### Table of volume per atom and band gap for a set of crystals of space group P-4m2 that contain sulfur

We ran PBEsol calculations in the unnamed code for 12 crystals of space group P-4m2 that contain sulfur. The table gives the resulting volume per atom and band gap for each of them.

| crystal | volume per atom (Å³) | band gap (eV) |
|---|---|---|
| HgPbS2 | 29.78 | 0.5 |
| Cd2TeS | 29.16 | 0.4 |
| Hg6SeS5 | 25.92 | 0.0 |
| Hg2TeS | 29.74 | 0.0 |
| Zn6SeS5 | 19.71 | 1.8 |
| ZnCuS2 | 17.97 | 0.0 |
| ZrHfS4 | 19.88 | 0.7 |
| HfTiS4 | 18.67 | 0.2 |
| MgZnS2 | 20.82 | 2.5 |
| Li2CuAgS2 | 15.56 | 0.2 |
| Cd6SeS5 | 25.24 | 0.9 |
| BeCuS2 | 15.39 | 0.0 |

Across this set, knowing the volume per atom of a crystal says little about its band gap. Moving down a group changes the band gap in a steady downward way here: Zn6SeS5 1.8 eV, Cd6SeS5 0.9 eV, Hg6SeS5 0.0 eV. For the 3 entries that contain zinc, the mean band gap comes to 1.4 eV, while the remaining crystals average 0.3 eV. Zn6SeS5 and ZrHfS4 have nearly the same volume per atom (19.71 Å³ and 19.88 Å³), but their values of band gap differ clearly: 1.8 eV against 0.7 eV.